I calculated the minimum direct gap and effective electron mass of 13 single layers with PBE, running SIESTA, and set out the values in the table below.

\begin{tabular}{lrr}
\hline
crystal & minimum direct gap (eV) & electron mass (mₑ) \\
\hline
Zr3TiS8 & 0.70 & 0.485 \\
Ge4SeS7 & 0.60 & 0.293 \\
ScSbTeSe2 & 1.40 & 0.183 \\
PbBi2Te4 & 1.35 & 0.102 \\
GaSBr & 1.60 & 0.744 \\
BaBi2Te4 & 1.29 & 0.117 \\
SiF4 & 6.75 & 0.756 \\
BiSbTeSe2 & 1.22 & 0.111 \\
Sn4SeS7 & 1.38 & 0.369 \\
HfSeS & 1.60 & 0.389 \\
SnSeS & 1.36 & 0.363 \\
GeF4 & 4.13 & 0.762 \\
PbF4 & 2.16 & 1.112 \\
\hline
\end{tabular}

By and large, minimum direct gap and effective electron mass move in the same direction in this table. I note an exception in ScSbTeSe2 and Zr3TiS8. Although ScSbTeSe2 has a larger minimum direct gap (1.40 eV) than Zr3TiS8 (0.70 eV), its effective electron mass of 0.183 mₑ is smaller than the 0.485 mₑ found for Zr3TiS8. Averaged over the 3 crystals that contain fluorine, the minimum direct gap is 4.35 eV. For the remaining crystals the mean is 1.25 eV. The minimum direct gap ranges from 0.60 eV for Ge4SeS7 to 6.75 eV for SiF4.